**Computed volume per atom and minimum direct gap for a set of crystals of space group C2/m**

For 13 crystals of space group C2/m, the volume per atom and minimum direct gap were calculated with HSE06 using the unnamed code, and the results are given below. Unlike the other columns, the mean atomic mass is determined by the composition alone and does not come from the calculations.

| crystal | volume per atom (Å³) | minimum direct gap (eV) | mean atomic mass (u) |
|---|---|---|---|
| SnPb3Se4 | 28.9 | 0.5 | 132.02 |
| BaW2Se6 | 28.6 | 1.0 | 108.76 |
| BaW2S6 | 25.1 | 1.6 | 77.49 |
| In2S3 | 23.9 | 1.5 | 65.16 |
| La2SeNF | 22.1 | 3.3 | 77.96 |
| Mg6Se5S | 19.9 | 2.9 | 47.73 |
| AlWS4 | 19.0 | 1.1 | 56.51 |
| Ba2Sn3O8 | 16.1 | 4.4 | 58.37 |
| Ba2LaTaO6 | 16.1 | 5.2 | 69.05 |
| BaW2O6 | 15.1 | 2.6 | 66.78 |
| MgV2O6 | 13.2 | 4.5 | 24.69 |
| Lu2Si2O7 | 12.6 | 6.5 | 47.10 |
| NbAlO4 | 11.7 | 5.5 | 30.65 |

The largest volume per atom in the table is found for SnPb3Se4 (28.9 Å³), the smallest for NbAlO4 (11.7 Å³). A tendency is seen for the minimum direct gap to be smaller where the volume per atom is larger. Against this tendency, the minimum direct gap of BaW2S6 (1.6 eV) is larger than that of AlWS4 (1.1 eV), even though the volume per atom of BaW2S6 (25.1 Å³) is larger than that of AlWS4 (19.0 Å³). An additional exception is observed when La2SeNF is compared with BaW2O6. The volume per atom of La2SeNF is larger (22.1 Å³ against 15.1 Å³), whereas its minimum direct gap (3.3 eV) is larger than that of BaW2O6 (2.6 eV). The 6 crystals that contain oxygen have a mean volume per atom of 14.1 Å³, the remaining ones a mean of 23.9 Å³. The series BaW2O6 15.1 Å³, BaW2S6 25.1 Å³, BaW2Se6 28.6 Å³ differs only in one element, taken from successive periods of the same group. The volume per atom becomes larger at every step.